**Ionisation energy, minimum direct gap and mean nearest-neighbour distance of films with (11-20) faces that contain phosphorus**

The ionisation energy, minimum direct gap and mean nearest-neighbour distance in the following table were computed in VASP with r2SCAN, for 9 films with (11-20) faces that contain phosphorus.

| crystal | crystal structure | film | ionisation energy (eV) | minimum direct gap (eV) | mean nearest-neighbour distance (Å) |
|---|---|---|---|---|---|
| GaAlP2(11-20) | P3m1 | 3.8 Å | 6.10 | 2.5 | 2.2814 |
| In3AsPN(11-20) | P3m1 | 6.0 Å | 5.14 | 0.9 | 2.3451 |
| Al2GaAsP2(11-20) | P3m1 | 7.8 Å | 5.76 | 1.8 | 2.3471 |
| GaInP2(11-20) | R3m | 6.0 Å | 5.53 | 1.0 | 2.3852 |
| Ga5Sb2As2P(11-20) | R3m | 4.1 Å | 5.33 | 1.8 | 2.4308 |
| AlTlAsP(11-20) | P3m1 | 6.2 Å | 5.40 | 1.1 | 2.4403 |
| CaZn2P2(11-20) | P-3m1 | 6.0 Å | 4.41 | 1.2 | 2.4761 |
| Ba2PCl(11-20) | R-3m | 4.6 Å | 3.02 | 1.7 | 2.9825 |
| Ba2TlPCl2(11-20) | P-6m2 | 4.4 Å | 2.98 | 0.7 | 3.0130 |

Looking down the columns, the crystals with the larger mean nearest-neighbour distance usually have the lower ionisation energy. Compare GaInP2(11-20) and In3AsPN(11-20): the mean nearest-neighbour distance is larger for GaInP2(11-20) (2.3852 Å, against 2.3451 Å), but the ionisation energy is higher (5.53 eV, against 5.14 eV). The mean nearest-neighbour distance ranges from 2.2814 Å for GaAlP2(11-20) to 3.0130 Å for Ba2TlPCl2(11-20).